Table of density, formation energy, volume per atom and band gap for crystals of 5 elements

This data set lists the density, formation energy, volume per atom and band gap of 16 crystals of 5 elements. All values were calculated with PBE in VASP.

| crystal | structure | density (g/cm³) | formation energy (eV/atom) | volume per atom (Å³) | band gap (eV) |
|---|---|---|---|---|---|
| Mg2Zn2Ge3SnO12 | R3 | 5.549 | -1.8184 | 10.593 | 2.39 |
| HfSiGeSnO8 | Pmmm | 6.650 | -2.1721 | 10.944 | 1.25 |
| Mn4FeCo4Ni4Cu3 | I4mm | 8.404 | 0.0408 | 11.569 | 0.00 |
| FeCoNi8PdPt | Pm | 10.356 | -0.0260 | 11.837 | 0.00 |
| Li2Sc2SiGe3O12 | P1 | 3.664 | -2.4087 | 12.276 | 3.86 |
| AlGa2In3Cu6O12 | P-31m | 5.932 | -1.2929 | 12.645 | 0.45 |
| CaZrNbPbO6 | F-43m | 6.316 | -2.5803 | 13.866 | 0.00 |
| YSc4Al2InN8 | Cm | 4.040 | -1.2594 | 14.120 | 2.17 |
| LaYRe4Si2C2 | Amm2 | 10.832 | -0.4544 | 16.140 | 0.00 |
| KMg3ZnAsO3 | Amm2 | 3.118 | -1.5258 | 17.770 | 0.85 |
| Cs4Na3LiSi2O8 | P1 | 4.001 | -2.0409 | 18.255 | 3.30 |
| ZrHfSiGeS8 | I-4 | 4.499 | -0.8270 | 19.282 | 0.24 |
| RbCd2BO3F2 | R32 | 3.457 | -1.9639 | 21.728 | 2.20 |
| Zn4Cd4TeSe3S4 | Pm | 4.911 | -0.6260 | 25.442 | 0.41 |
| GeSnSb2Te3Se2 | Cm | 5.684 | -0.1643 | 31.668 | 0.00 |
| Mg3Zn2CdHg2Te8 | C2 | 5.318 | -0.5309 | 33.921 | 0.91 |

The 8 crystals that contain oxygen have a mean band gap of 1.79 eV. For the remaining entries the mean is 0.47 eV. Crystals with a higher density generally have a smaller band gap, although the pattern is not without exceptions. The trend does not hold for Mg2Zn2Ge3SnO12 and KMg3ZnAsO3. Although Mg2Zn2Ge3SnO12 has the higher density of the two (5.549 g/cm³ versus 3.118 g/cm³), its band gap of 2.39 eV is larger than that of KMg3ZnAsO3 (0.85 eV).

With PBE, volumes generally come out slightly above measured values, and densities slightly below.